## Crystals of space group P-6m2 and their calculated density and volume per atom

The table summarizes the density and volume per atom computed for 20 crystals of space group P-6m2, using the SevenNet-l3i5 method as implemented in SevenNet. Mean atomic masses were obtained from the formulae rather than from the calculations.

| crystal | density (g/cm³) | mean atomic mass (u) | volume per atom (Å³) |
|---|---|---|---|
| Na2VZnO4 | 3.51 | 28.29 | 13.394 |
| CsYMn2O6 | 5.17 | 42.77 | 13.724 |
| EuAl9CoPd | 4.25 | 46.68 | 18.233 |
| ZrNbN2 | 7.65 | 53.04 | 11.515 |
| ZrMoN2 | 7.88 | 53.80 | 11.333 |
| KTiPBr2 | 3.15 | 55.55 | 29.304 |
| Ni2SeS | 6.61 | 57.10 | 14.350 |
| AlCu7 | 8.06 | 58.98 | 12.143 |
| NiCu | 9.02 | 61.12 | 11.257 |
| Co5Pd | 9.40 | 66.85 | 11.812 |
| Ta2Nb2CrN5 | 10.41 | 66.97 | 10.682 |
| Cu7Ag | 9.11 | 69.09 | 12.590 |
| ZrAlWC | 8.65 | 78.51 | 15.076 |
| NbMoAs2 | 8.11 | 84.67 | 17.342 |
| NiPd2RuGe2 | 10.21 | 86.31 | 14.043 |
| Cd3AsP | 5.66 | 88.63 | 25.985 |
| Pd8SiGe3 | 10.00 | 91.44 | 15.184 |
| HfTiSbP | 8.08 | 94.77 | 19.470 |
| TaWC2 | 14.68 | 97.20 | 10.997 |
| Ir6GePb | 19.02 | 179.14 | 15.641 |

As a general tendency, crystals whose density is higher also have a higher mean atomic mass. An exception is provided by NiCu and Cd3AsP: NiCu has the higher density (9.02 g/cm³ against 5.66 g/cm³), yet its mean atomic mass is lower (61.12 u against 88.63 u). The volume per atom of Cd3AsP, 25.985 Å³, exceeds that of NiCu, 11.257 Å³, and this is why Cd3AsP is the less dense crystal even though its atoms are heavier. A further exception was found for Ta2Nb2CrN5 and HfTiSbP. The higher density was obtained for Ta2Nb2CrN5 (10.41 g/cm³ against 8.08 g/cm³), yet its mean atomic mass (66.97 u) is lower than that of HfTiSbP (94.77 u). The lower density of HfTiSbP compared with Ta2Nb2CrN5, despite its heavier atoms, is accounted for by its volume per atom, which is 19.470 Å³ against 10.682 Å³. The highest density is found for Ir6GePb (19.02 g/cm³), the lowest for KTiPBr2 (3.15 g/cm³). For the 3 crystals that contain germanium, the density averages 13.08 g/cm³, against 7.61 g/cm³ for all other entries.